### Calculated band gap, volume per atom and density of crystals of space group Imm2

Calculations with PBE+D3(BJ) in CP2K 2026.2 provide the band gap, volume per atom and density of 10 crystals of space group Imm2, which are set out in the table below.

<table>
<tr><th>crystal</th><th>band gap (eV)</th><th>volume per atom (Å³)</th><th>density (g/cm³)</th></tr>
<tr><td>SiGeC</td><td>0.0</td><td>14.29</td><td>4.37</td></tr>
<tr><td>GaIn2Sb2P</td><td>0.0</td><td>29.71</td><td>5.35</td></tr>
<tr><td>Cu2GeSe3</td><td>0.0</td><td>21.72</td><td>5.56</td></tr>
<tr><td>GaIn2As3</td><td>0.0</td><td>26.80</td><td>5.41</td></tr>
<tr><td>AlB3P4</td><td>0.0</td><td>17.03</td><td>2.23</td></tr>
<tr><td>AlB3As4</td><td>0.0</td><td>19.26</td><td>3.87</td></tr>
<tr><td>Si3GeSn2</td><td>0.3</td><td>25.21</td><td>4.33</td></tr>
<tr><td>CsRbO2</td><td>1.7</td><td>24.71</td><td>4.21</td></tr>
<tr><td>LiNO2</td><td>2.1</td><td>10.29</td><td>2.14</td></tr>
<tr><td>AlB3N4</td><td>2.4</td><td>10.20</td><td>2.35</td></tr>
</table>

The highest density in the table is found for Cu2GeSe3, namely 5.56 g/cm³, and the lowest for LiNO2, namely 2.14 g/cm³. As a rough tendency, rather than a strict rule, the volume per atom is larger for those crystals whose density is higher. An exception can be seen in SiGeC compared with AlB3As4, since SiGeC has a higher density (4.37 g/cm³ as opposed to 3.87 g/cm³) but a smaller volume per atom (14.29 Å³ as opposed to 19.26 Å³). Another case runs against the trend. Although the density of Cu2GeSe3 is higher than that of GaIn2Sb2P (5.56 g/cm³ versus 5.35 g/cm³), the volume per atom of Cu2GeSe3 is smaller, at 21.72 Å³ compared with 29.71 Å³. For any crystal, the mean atomic mass divided by the volume per atom gives the density. Expressing the mass in u and the volume in Å³, a factor of 1.6605 converts this ratio to g/cm³. For the 3 crystals that contain boron, the density averages 2.82 g/cm³, whereas for the remaining crystals it averages 4.48 g/cm³.